The change in volume per atom and density of states near the Fermi level of point defects in crystals that contain hafnium

Below are the change in volume per atom and density of states near the Fermi level of 12 point defects in crystals that contain hafnium. All values come from calculations with PBEsol in VASP.

| crystal | crystal structure | defect | change in volume (%) | DOS within 0.4 eV of the Fermi level (states/eV per atom) |
|---|---|---|---|---|
| Hf4Co7Ge6 | Im-3m | Al-doped, cell of 34 atoms | 2.190 | 0.56 |
| Hf4TaC5 | I4/m | 5% Cl | 2.210 | 0.19 |
| Zr2HfTiN4 | P2/m | 12.5% W, +1.2% biaxial strain in the (001) plane | -0.546 | 0.38 |
| Zr4HfTi2N7 | Cm | 14.3% C | 1.135 | 0.34 |
| MgHfB4 | Pmmm | 12.5% Ti | -0.901 | 0.22 |
| Hf6Ni16Ge7 | Fm-3m | As-doped, cell of 29 atoms | -0.031 | 0.57 |
| Hf8N5 | P-4m2 | C-doped, cell of 26 atoms | 0.705 | 0.43 |
| Hf | Cmcm | 3.12% Zr, +0.75% biaxial strain in the (10-10) plane | 0.035 | 0.91 |
| Zr2HfTi2N5 | R3m | 20% S | 10.084 | 0.44 |
| Zr2HfN3 | P-3m1 | 8.33% O | -0.027 | 0.31 |
| HfWO4 | P4/mmm | Y-doped, cell of 24 atoms | 1.548 | 0.54 |
| HfTi5N6 | P2/m | 20% W | 1.171 | 0.39 |

In this table, the density of states near the Fermi level and the change in volume per atom show no clear relation to each other. The density of states near the Fermi level ranges from 0.19 states/eV per atom for Hf4TaC5 with 5% Cl to 0.91 states/eV per atom for Hf with 3.12% Zr.